Here I have collected surface energy and mean nearest-neighbour distance for 12 films that contain arsenic. All values were calculated with PBEsol, using GPAW 26.7.0.

<table>
<tr><th>crystal</th><th>crystal structure</th><th>film</th><th>surface energy (J/m²)</th><th>mean nearest-neighbour distance (Å)</th></tr>
<tr><td>ZrAs2(001)</td><td>Pnma</td><td>18.0 Å</td><td>1.5</td><td>2.668</td></tr>
<tr><td>Li3As(111)</td><td>Cu3Au type</td><td>4.5 Å</td><td>0.5</td><td>2.640</td></tr>
<tr><td>Al3InAs4(100)</td><td>I4/mmm</td><td>13.4 Å</td><td>0.5</td><td>2.595</td></tr>
<tr><td>BaRu2As2(101)</td><td>I4/mmm</td><td>11.8 Å</td><td>1.4</td><td>2.592</td></tr>
<tr><td>Li2AlGa2As(11-20)</td><td>P3m1</td><td>4.3 Å</td><td>0.7</td><td>2.569</td></tr>
<tr><td>Ga2InSbAs2(11-20)</td><td>P3m1</td><td>4.2 Å</td><td>0.5</td><td>2.485</td></tr>
<tr><td>YCuAsP(100)</td><td>P4/nmm</td><td>3.8 Å</td><td>1.3</td><td>2.457</td></tr>
<tr><td>AlAs(11-20)</td><td>wurtzite</td><td>8.1 Å</td><td>0.7</td><td>2.429</td></tr>
<tr><td>ZnNiAs2Te2(100)</td><td>Pmn2_1</td><td>4.3 Å</td><td>0.4</td><td>2.384</td></tr>
<tr><td>Co2AsP(010)</td><td>Pmn2_1</td><td>10.4 Å</td><td>1.9</td><td>2.238</td></tr>
<tr><td>GaBSbAs(11-20)</td><td>R3m</td><td>5.8 Å</td><td>0.9</td><td>2.197</td></tr>
<tr><td>AlB2AsP2(010)</td><td>Imm2</td><td>3.4 Å</td><td>0.8</td><td>1.990</td></tr>
</table>

In this table I see no clear relation between mean nearest-neighbour distance and surface energy. Al3InAs4(100) and BaRu2As2(101) are almost equal in mean nearest-neighbour distance, at 2.595 Å and 2.592 Å, but clearly apart in surface energy, at 0.5 J/m² and 1.4 J/m².